Here are lattice parameter a, static permittivity and electronic permittivity for 7 crystals with the rock-salt structure. The calculations used PBE+D3 and were carried out in Quantum ESPRESSO.

\begin{tabular}{lrrr}
\hline
crystal & a (Å) & static relative permittivity & electronic relative permittivity \\
\hline
AlN & 4.054 & 18.8 & 5.167 \\
LiBr & 5.435 & 16.1 & 3.489 \\
MgS & 5.194 & 15.1 & 5.422 \\
CaSe & 5.908 & 12.0 & 5.691 \\
CaS & 5.668 & 11.7 & 5.037 \\
SrS & 6.011 & 11.5 & 4.675 \\
NaCl & 5.659 & 6.7 & 2.502 \\
\hline
\end{tabular}

The static permittivities mostly run against the lattice parameters a. A crystal with a larger lattice parameter a usually has a lower static permittivity. CaSe and NaCl are one exception to this. The lattice parameter a of CaSe is larger (5.908 Å against 5.659 Å). Its static permittivity is higher (12.0 against 6.7). The lattice parameter a ranges from 4.054 Å for AlN to 6.011 Å for SrS.